### Calculated density and mean nearest-neighbour distance for a set of crystals of space group I4/mcm that contain silicon

Below are 13 crystals of space group I4/mcm that contain silicon with their density and mean nearest-neighbour distance. The values were calculated with PET-OMAD-S, using UPET.

```
crystal  density (g/cm³)  mean nearest-neighbour distance (Å)
Hf2Si              11.70                                2.708
Ta2Si              13.65                                2.590
Nb5Si3              7.19                                2.554
Ta5Si3             13.14                                2.550
W5Si3              14.66                                2.507
HfV4Si3             7.02                                2.452
TaV4Si3             7.24                                2.445
TiV4Si3             5.35                                2.442
NbV4Si3             5.90                                2.442
PdSi                5.81                                2.413
Mo5SiB2             8.87                                2.293
Ti5SiB2             4.58                                2.266
V5SiB2              5.79                                2.168
```

The mean nearest-neighbour distance is largest for Hf2Si (2.708 Å) and smallest for V5SiB2 (2.168 Å). Crystals with a higher density mostly have a larger mean nearest-neighbour distance as well, though not without exceptions. Compare W5Si3 with Hf2Si: density 14.66 g/cm³ against 11.70 g/cm³, mean nearest-neighbour distance 2.507 Å against 2.708 Å. The density of W5Si3 is higher, and still its mean nearest-neighbour distance is smaller.